**Exercise: minimum optical phonon frequency, elastic constant C11, elastic constant C44 and density of crystals that contain sulfur**

Below are 10 crystals that contain sulfur. Their minimum optical phonon frequency, elastic constant C11, elastic constant C44 and density were computed at the PET-OMat-S level with UPET 0.3.1.

```
crystal,structure,min. optical phonon at Γ (cm⁻¹),C11 (GPa),C44 (GPa),density (g/cm³)
LaTiSO2,P4/mmm,-150.65,265.8,14.31,5.4
Ge5TeSe2S2,R-3m,-122.37,85.2,39.92,5.3
Sr2CuS3,P-6,-38.84,38.3,1.00,3.0
Mn4Hg2SeS5,P3m1,16.88,74.9,14.67,4.9
Mg2Zn5CdS8,R3m,27.11,98.8,21.96,3.6
MgZn4Se4S,R3m,34.91,94.2,21.05,4.5
V2CuAuS4,P-6m2,40.58,122.0,22.11,6.1
Al3Fe3S4O4,R3m,69.29,136.7,48.17,3.7
Ga2FeS4,P-42m,94.89,73.2,33.59,3.6
Li3NbS4,P-43m,95.46,30.4,3.35,1.8
```

Of all the crystals, V2CuAuS4 has the highest density, with 6.1 g/cm³. At the other end stands Li3NbS4, with 1.8 g/cm³. A tendency appears when we sort by the elastic constant C11. As the elastic constant C11 becomes higher, the density mostly becomes higher. An exception to the trend: Mg2Zn5CdS8 has a higher elastic constant C11 than Mn4Hg2SeS5 (98.8 GPa against 74.9 GPa), but a lower density (3.6 g/cm³ against 4.9 g/cm³). Look at the signs of the phonon frequencies in the table. A negative value marks an imaginary frequency. Such a frequency tells us that this form of the structure is not stable. These results do not show which crystals can actually be made. Some of the crystals are known only from calculations.